Calculated band gap and mean nearest-neighbour distance of crystals that contain selenium

We report calculated band gap and mean nearest-neighbour distance for 13 crystals that contain selenium. Calculations used r2SCAN in the unnamed plane-wave code.

| crystal | structure | band gap (eV) | mean nearest-neighbour distance (Å) |
|---|---|---|---|
| CdHg4Te4Se | R-3m | 0.0 | 2.99 |
| ZnIn3Se3S | Pm-3m | 0.0 | 2.84 |
| Zr3HfSe8 | Pmmm | 0.0 | 2.79 |
| In3Ag3TeSe5 | Cm | 0.0 | 2.77 |
| Hg4TeSe3 | P-43m | 0.0 | 2.71 |
| Pt4GeSe5 | R-3m | 0.0 | 2.63 |
| Mg3SeS2 | P3m1 | 3.4 | 2.47 |
| InCuSe2 | Ima2 | 0.0 | 2.46 |
| Sn2SeS3 | C2 | 2.1 | 2.43 |
| Y2SeO2 | I4/mmm | 2.6 | 2.43 |
| FeSe2 | Pnnm | 0.8 | 2.36 |
| BiPSe4 | Cmcm | 0.6 | 2.29 |
| Ag2SeO4 | Fddd | 0.9 | 1.86 |

Among the listed crystals, mean nearest-neighbour distance is largest for CdHg4Te4Se (2.99 Å) and smallest for Ag2SeO4 (1.86 Å). The data show a general trend of mean nearest-neighbour distance falling with increasing band gap. Mg3SeS2 deviates from this trend: its band gap (3.4 eV) exceeds that of BiPSe4 (0.6 eV), yet its mean nearest-neighbour distance (2.47 Å) is larger than that of BiPSe4 (2.29 Å).